**Results for crystals of four elements: mean nearest-neighbour distance, Young's modulus and bulk modulus**

This memo covers 12 crystals of four elements. For each one the table gives mean nearest-neighbour distance, Young's modulus and bulk modulus, as calculated with PET-OMAD-S in UPET 0.3.1.

| crystal | structure | mean nearest-neighbour distance (Å) | Young's modulus (GPa) | bulk modulus (GPa) |
|---|---|---|---|---|
| LuNi2B2C | I4/mmm | 1.832 | 198 | 192.24 |
| Hf5TiMo2N4 | C2 | 2.116 | 240 | 184.79 |
| ScTiCN | R3m | 2.158 | 394 | 214.07 |
| HfTaVC3 | P3m1 | 2.171 | 450 | 275.52 |
| RbKMg2F6 | Fm-3m | 2.181 | 113 | 72.80 |
| Y2Sc2GaN5 | C2/m | 2.192 | 252 | 167.55 |
| Al4Sb2AsP | Cm | 2.474 | 83 | 61.32 |
| Na3AsSe2S2 | P2_1 | 2.490 | 26 | 24.09 |
| In2BBi2P | I-4m2 | 2.496 | 51 | 53.73 |
| TiAl8CuRh2 | Cmmm | 2.555 | 136 | 106.61 |
| Ge4SnTe2S3 | R3m | 2.716 | 48 | 42.72 |
| K2Mg2SbP | Imma | 2.950 | 40 | 24.25 |

Sorting by mean nearest-neighbour distance mostly sorts by bulk modulus in reverse: crystals with a larger mean nearest-neighbour distance generally show a lower bulk modulus. Compare HfTaVC3 with LuNi2B2C: HfTaVC3 has the larger mean nearest-neighbour distance, 2.171 Å against 1.832 Å, and still its bulk modulus is higher, 275.52 GPa against 192.24 GPa. The largest mean nearest-neighbour distance in the table belongs to K2Mg2SbP, at 2.950 Å, and the smallest to LuNi2B2C, at 1.832 Å.